The table we put together listed the change in volume per atom and maximum gap near the Fermi level of 14 point defects in crystals that contain oxygen, all calculated with r2SCAN in the unnamed plane-wave code.

```
crystal,crystal structure,defect,change in volume (%),max. gap near the Fermi level (eV)
TiO2,I4_1/amd,"Pt-doped, cell of 30 atoms",0.846,2.029
MgZn2O3,P3m1,"Li-doped, cell of 48 atoms",-0.727,1.933
Li2TaNbO6,R3,"Zr-doped, cell of 40 atoms",1.325,3.931
BaTiO3,R3m,"Sr-doped, cell of 35 atoms",-1.213,2.793
SrCaO4,C2,"Ba-doped, cell of 54 atoms",1.108,3.626
ZrO2,P2_1/c,"Zn-doped, cell of 24 atoms",-0.162,3.516
Ca3GeO,Pm-3m,"S-doped, cell of 40 atoms",4.408,0.270
Mg2ZnCdO4,P3m1,"N-doped, cell of 32 atoms",-0.297,1.345
Na2BiSbO4,C2,"N-doped, cell of 32 atoms",0.176,0.735
CaCdC2O6,R-3,"Ag-doped, cell of 40 atoms",-0.685,3.499
SrSnO3,Pnma,"In-doped, cell of 40 atoms",1.124,2.771
HfO2,P4_2/nmc,"Er-doped, cell of 24 atoms",0.727,3.314
LaAlO3,R-3c,"Sc-doped, cell of 40 atoms",-0.746,4.263
RbReO4,I4_1/a,"W-doped, cell of 48 atoms",0.111,4.219
```

Of all the crystals, Sc-doped LaAlO3 had the largest maximum gap near the Fermi level, 4.263 eV, and S-doped Ca3GeO had the smallest maximum gap near the Fermi level, 0.270 eV. Knowing the maximum gap near the Fermi level of a crystal in this set told us little about its change in volume per atom. For Sr-doped BaTiO3 and In-doped SrSnO3 the maximum gap near the Fermi level was practically the same (2.793 eV and 2.771 eV), while the change in volume per atom was not, with -1.213 % for Sr-doped BaTiO3 and 1.124 % for In-doped SrSnO3.